Calculated minimum direct gaps of crystals that contain hafnium

We consider 15 crystals that contain hafnium. Their minimum direct gaps, given in the table, are results of HSE06@PBE calculations carried out in GPAW. Before these calculations, the structures were relaxed with a different method, PBEsol. The mean atomic mass is given for reference. It is determined by the formula rather than by the calculations.

| crystal | structure | mean atomic mass (u) | minimum direct gap (eV) |
|---|---|---|---|
| HfGe2SnO6 | P4/mmm | 54 | 3.10 |
| HfSnO3 | P4mm | 69 | 2.93 |
| Hf2SN2 | Immm | 83 | 3.30 |
| MgHfO3 | cubic perovskite | 50 | 2.71 |
| HfZn2GeO6 | R3 | 48 | 4.99 |
| CaHfAl2O6 | Imm2 | 37 | 6.10 |
| Zr3Hf2O10 | C2/m | 53 | 5.56 |
| Hf3N4 | Fd-3m | 84 | 2.20 |
| HfSnO4 | Pmn2_1 | 60 | 4.09 |
| Ba3Hf2PbO9 | P4/mmm | 75 | 2.65 |
| SrHf2PbO6 | P4/mmm | 75 | 4.74 |
| Sr2HfSnO6 | P4/mmm | 57 | 4.83 |
| ZrHf3Se8 | P-42m | 105 | 1.29 |
| Ca2ZrHfO6 | Fm-3m | 45 | 5.41 |
| BaSrHf2O6 | Amm2 | 68 | 5.72 |

The minimum direct gap ranges from 1.29 eV for ZrHf3Se8 to 6.10 eV for CaHfAl2O6. On the whole, crystals with a higher mean atomic mass have a smaller minimum direct gap.

Consider, as a counterexample, SrHf2PbO6 and MgHfO3. The mean atomic mass is 75 u for SrHf2PbO6 and 50 u for MgHfO3, whereas the minimum direct gap is 4.74 eV and 2.71 eV, so the minimum direct gap of SrHf2PbO6 is larger despite its higher mean atomic mass. Grouping the table, we obtain a mean minimum direct gap of 4.40 eV for the 12 crystals that contain oxygen and of 2.26 eV for all others.